A table of crystals that contain oxygen and their maximum zone-centre phonon frequency without LO shift and mean nearest-neighbour distance

The table lists 7 crystals that contain oxygen. For each one it gives the maximum zone-centre phonon frequency without LO shift and mean nearest-neighbour distance. All values were calculated with PBE+SOC in SIESTA.

```
crystal	structure	max. phonon at Γ, no LO shift (cm⁻¹)	mean nearest-neighbour distance (Å)
ZnO	wurtzite	524	2.00
SrO	rock salt	208	2.60
Ag2O	Pn-3m	522	2.09
Li2O	Pn-3m	727	1.83
CdO	wurtzite	430	2.22
MgO	rock salt	372	2.14
In2O	Pn-3m	264	2.24
```

The mean nearest-neighbour distance ranges from 1.83 Å for Li2O up to 2.60 Å for SrO. As a rule, the maximum zone-centre phonon frequency without LO shift goes down as the mean nearest-neighbour distance goes up. It is a tendency, not a law. Not every crystal fits. CdO has a larger mean nearest-neighbour distance than MgO, 2.22 Å against 2.14 Å. Yet its maximum zone-centre phonon frequency without LO shift is higher, 430 cm⁻¹ against 372 cm⁻¹.